VASP 6.6.1 was used with HSE03 for all entries. The table holds ionisation energy, band gap and electron affinity. It covers 6 single layers. The crystal structures were relaxed beforehand with r2SCAN+rVV10.

```
crystal    ionisation energy (eV)  band gap (eV)  electron affinity (eV)
CrCoS2Br2                   6.738          1.575                     5.2
Sb4Te3Se3                   5.210          0.493                     4.7
ScInTe3                     5.552          1.100                     4.5
MoTe2                       5.125          1.365                     3.8
PbO                         5.323          3.506                     1.8
NiH2O2                      4.010          2.740                     1.3
```

The top value of the ionisation energy belongs to CrCoS2Br2: 6.738 eV. The bottom value belongs to NiH2O2: 4.010 eV. A higher ionisation energy mostly goes with a larger electron affinity. The link is not strict. Not every pair fits. ScInTe3 has the higher ionisation energy, 5.552 eV compared with 5.210 eV for Sb4Te3Se3. Its electron affinity, 4.5 eV, is smaller than the 4.7 eV of Sb4Te3Se3.